## Maximum shift of a host atom, defect formation energy and outward shift of the neighbours of point defects in crystals that contain germanium

Below you'll find maximum shift of a host atom, defect formation energy and outward shift of the neighbours for 7 point defects in crystals that contain germanium. These are calculated values. I used UPET with PET-OMat-S.

| crystal | crystal structure | defect | max. shift of a host atom (Å) | defect formation energy (eV) | mean outward shift of neighbours (Å) |
|---|---|---|---|---|---|
| Si4Ge3Sn | P3m1 | Ge-on-Si antisite (next to 1 Ge and 3 Sn), cell of 32 atoms | 0.04 | -0.1 | 0.039 |
| SiGe | Cm | Ge-on-Si antisite (site 1 of 5), cell of 30 atoms | 0.04 | 0.1 | 0.042 |
| Si8Ge7C | C2 | Si vacancy (site 4 of 4), cell of 31 atoms | 0.55 | 2.2 | 0.351 |
| Hf2Ge | I4/mcm | Ge vacancy, −2% biaxial strain in the (001) plane, cell of 23 atoms | 0.05 | 2.8 | -0.037 |
| Si2Ge3SnN8 | Pm | Sn-on-Si antisite (site 1 of 2), cell of 28 atoms | 0.42 | 4.1 | 0.213 |
| Mg2GeSnO6 | R3 | Mg vacancy (site 1 of 2), cell of 39 atoms | 0.20 | 8.4 | 0.113 |
| Si3GeO8 | Cmmm | Si vacancy (site 1 of 2), cell of 23 atoms | 0.18 | 13.7 | 0.123 |

Maximum shift of a host atom and outward shift of the neighbours tend to go together. Where the maximum shift of a host atom is larger, the outward shift of the neighbours is usually larger too. The Ge-on-Si antisite in SiGe and the Ge vacancy in Hf2Ge are a counterexample. With 0.05 Å against 0.04 Å, the Ge vacancy in Hf2Ge has the larger maximum shift of a host atom. But its outward shift of the neighbours is smaller: -0.037 Å, against 0.042 Å for the Ge-on-Si antisite in SiGe. All defects here are neutral, and the energies refer to exchange of atoms with the pure elements.